**Table of band gaps for crystals of space group P3m1**

Here we collect calculated band gaps for 7 crystals of space group P3m1. The calculations used HSE03 and were run in VASP 6.6.1. The crystal structures had been relaxed with PBEsol before these calculations. No calculation was needed for the mean atomic mass, since it follows from the formula.

```
crystal   mean atomic mass (u)  band gap (eV)
ScAlB2N4                    19           2.89
MnCdSe2                     81           1.37
GaInP2                      62           1.31
GaIn2P3                     65           1.26
GaInN2                      53           1.21
GaInAs2                     84           0.28
GaInSb2                    107           0.00
```

Crystals with a higher mean atomic mass mostly have a smaller band gap, though this is a tendency and not a strict rule. Compare MnCdSe2 with GaInN2. Although MnCdSe2 has the higher mean atomic mass (81 u versus 53 u), its band gap of 1.37 eV is larger than the 1.21 eV of GaInN2.